Calculated band gap and volume per atom of crystals of space group Cm that contain oxygen

Calculated with PBEsol in VASP, the band gap and volume per atom of 13 crystals of space group Cm that contain oxygen are collected in the table below.

| crystal | band gap (eV) | volume per atom (Å³) |
|---|---|---|
| Cs3Rb5O4 | 0.496 | 32.4 |
| Ba3SrCaO5 | 2.214 | 18.5 |
| K2BrClO6 | 3.779 | 16.4 |
| Lu2TiNbO7 | 0.000 | 14.6 |
| LaScTa2O8 | 3.334 | 13.3 |
| LaYSc3BiO9 | 3.172 | 13.0 |
| Mg3Zn2HgO6 | 0.767 | 12.7 |
| TaNbGa2O8 | 3.684 | 12.5 |
| Sc3InO6 | 3.502 | 12.3 |
| Ti2FeSeO3 | 0.000 | 12.2 |
| MgZnSn2O6 | 1.536 | 12.1 |
| Mg3In2GeO8 | 1.822 | 11.7 |
| Al2Ga2GeO8 | 2.989 | 10.4 |

At 32.4 Å³, the volume per atom of Cs3Rb5O4 is the largest in the set. That of Al2Ga2GeO8, 10.4 Å³, is the smallest. Between the band gap and the volume per atom, no clear relation can be seen in these results.